## The minimum optical phonon frequency and elastic constant C33 of crystals that contain niobium as calculated

Below are 18 crystals that contain niobium with their minimum optical phonon frequency and elastic constant C33. All values are calculated, with PBEsol in the unnamed code.

| crystal | structure | min. optical phonon at Γ (cm⁻¹) | C33 (GPa) |
|---|---|---|---|
| NbMoN2 | P-6m2 | 185.5 | 754 |
| TiNbC2 | I4_1/amd | 239.1 | 648 |
| Ta2NbW5 | I4/mmm | 126.4 | 454 |
| ZrHfNb2N4 | P-6m2 | 91.8 | 601 |
| Nb3W5 | R32 | 106.0 | 325 |
| Nb2WCN2 | P3m1 | 155.4 | 823 |
| Nb2RuC | P6_3/mmc | 51.4 | 468 |
| TiNb2Mo3 | P4/mmm | 64.5 | 323 |
| NbAlAgRu | I-4m2 | 112.2 | 219 |
| HfNbSi2 | P4/mmm | 80.7 | 343 |
| NbRuCN | R3m | 187.3 | 298 |
| NbAl3Ni2 | P4/mmm | 128.2 | 211 |
| NbCuRhRu | P4mm | 127.3 | 415 |
| Ta3NbC4 | I4/mmm | 139.2 | 779 |
| NbAl5Ni2 | I4/mmm | 148.7 | 238 |
| Nb4CN3 | P4/mmm | -61.3 | 725 |
| TiNbAlW | P4mm | 154.7 | 230 |
| Ta2NbP3 | P-62c | -68.8 | 285 |

There is no clear tendency linking the elastic constant C33 with the minimum optical phonon frequency among these crystals. Of the crystals listed, TiNbC2 has the highest minimum optical phonon frequency (239.1 cm⁻¹) and Ta2NbP3 the lowest minimum optical phonon frequency (-68.8 cm⁻¹). Negative entries in the frequency column are imaginary frequencies written with a minus sign. They show that the structure as listed is not stable.